Calculated maximum gap near the Fermi level and maximum atomic spin moment for gallium vacancies

For 6 gallium vacancies, maximum gap near the Fermi level and maximum atomic spin moment were computed with r2SCAN, using GPAW, and are collected below. Structures were relaxed beforehand with PBEsol.

| crystal | crystal structure | defect | max. gap near the Fermi level (eV) | max. spin moment of an atom (μB) |
|---|---|---|---|---|
| AlGaO3 | R3m | Ga vacancy (6-fold site), cell of 39 atoms | 2.346 | 0.320 |
| GaN | wurtzite | Ga vacancy, cell of 35 atoms | 1.520 | 0.277 |
| AlGa5N6 | Cm | Ga vacancy (site 4 of 5), cell of 35 atoms | 1.651 | 0.269 |
| GaAlN2 | P3m1 | Ga vacancy, cell of 35 atoms | 2.215 | 0.255 |
| Al2GaAs2P | P3m1 | Ga vacancy, cell of 23 atoms | 1.284 | 0.216 |
| Al2Ga5As7 | R3m | Ga vacancy (site 4 of 5), cell of 41 atoms | 0.499 | 0.118 |

Of all entries, the Ga vacancy in AlGaO3 comes out with the largest maximum atomic spin moment (0.320 μB) and the Ga vacancy in Al2Ga5As7 with the smallest maximum atomic spin moment (0.118 μB). On the whole, maximum atomic spin moment and maximum gap near the Fermi level rise together. Where the maximum atomic spin moment is larger, the maximum gap near the Fermi level is mostly larger too. Compared with the Ga vacancy in GaAlN2, the Ga vacancy in GaN has a larger maximum atomic spin moment, 0.277 μB against 0.255 μB, and nevertheless a smaller maximum gap near the Fermi level, 1.520 eV against 2.215 eV.